Table of mean nearest-neighbour distance, surface energy and electron affinity for films with (101) faces

For 8 films with (101) faces, the mean nearest-neighbour distance, surface energy and electron affinity given below were calculated with PBEsol using the unnamed code.

<table>
<tr><th>crystal</th><th>crystal structure</th><th>film</th><th>mean nearest-neighbour distance (Å)</th><th>surface energy (J/m²)</th><th>electron affinity (eV)</th></tr>
<tr><td>BeO(101)</td><td>P4_2/mnm</td><td>4.6 Å</td><td>1.52</td><td>1.7</td><td>1.9</td></tr>
<tr><td>Sr3Al2O6(101)</td><td>I4/mmm</td><td>11.0 Å</td><td>2.02</td><td>1.0</td><td>2.2</td></tr>
<tr><td>LaNbO4(101)</td><td>I4_1/a</td><td>4.9 Å</td><td>1.92</td><td>0.9</td><td>2.5</td></tr>
<tr><td>SrCu2S2(101)</td><td>I4/mmm</td><td>10.7 Å</td><td>2.42</td><td>0.7</td><td>3.8</td></tr>
<tr><td>SrAlGaSe4(101)</td><td>P4/nbm</td><td>12.0 Å</td><td>2.47</td><td>0.6</td><td>3.9</td></tr>
<tr><td>ScVO4(101)</td><td>I4_1/a</td><td>4.4 Å</td><td>1.75</td><td>0.5</td><td>4.2</td></tr>
<tr><td>GeO2(101)</td><td>P4_12_12</td><td>8.2 Å</td><td>1.76</td><td>0.5</td><td>5.2</td></tr>
<tr><td>TiO2(101)</td><td>I4_1/amd</td><td>3.5 Å</td><td>1.83</td><td>0.5</td><td>4.7</td></tr>
</table>

The electron affinity ranges from 1.9 eV for BeO(101) to 5.2 eV for GeO2(101). As the surface energy increases, the electron affinity tends to decrease.